For 10 films with (100) faces, the minimum direct gap, ionisation energy and electron affinity were calculated with HSE06@PBE using GPAW, and the results are collected in the table below. Before these calculations, all structures were relaxed using r2SCAN.

```
crystal        crystal structure             film  minimum direct gap (eV)  ionisation energy (eV)  electron affinity (eV)
AlIn2As3(100)              I-4m2            6.3 Å                    1.446                    5.36                    4.42
Pb2SeS(100)               P4/nmm            6.4 Å                    1.588                    4.89                    3.77
Mg2SeS(100)                 Pmmn            9.4 Å                    2.078                    5.55                    3.47
RbO(100)                    Immm            8.3 Å                    2.401                    3.24                    0.84
Si3Sn(100)                Pmn2_1  4.0 Å, H-capped                    2.666                    5.40                    2.74
Cd3SeS2(100)                Imm2            4.2 Å                    2.924                    6.52                    3.59
GaB2N3(100)                 Imm2            6.8 Å                    3.563                    6.65                    3.29
PbHBrO(100)                 Pnma            3.6 Å                    3.762                    6.63                    3.04
ZrO2(100)               P4_2/nmc            5.4 Å                    4.414                    5.93                    1.52
CsCSN(100)                  Pnma            7.9 Å                    5.096                    6.17                    1.13
```

- As the ionisation energy becomes higher, the minimum direct gap mostly becomes larger too, with some exceptions.
- Compare GaB2N3(100) with CsCSN(100): GaB2N3(100) has the higher ionisation energy (6.65 eV against 6.17 eV) but the smaller minimum direct gap (3.563 eV against 5.096 eV).
- CsCSN(100) has the largest minimum direct gap in the table, at 5.096 eV, whereas the smallest minimum direct gap belongs to AlIn2As3(100), at 1.446 eV.
- Of the crystals in the table, 3 contain selenium. Their mean minimum direct gap is 2.197 eV, whereas that of the rest is 3.335 eV.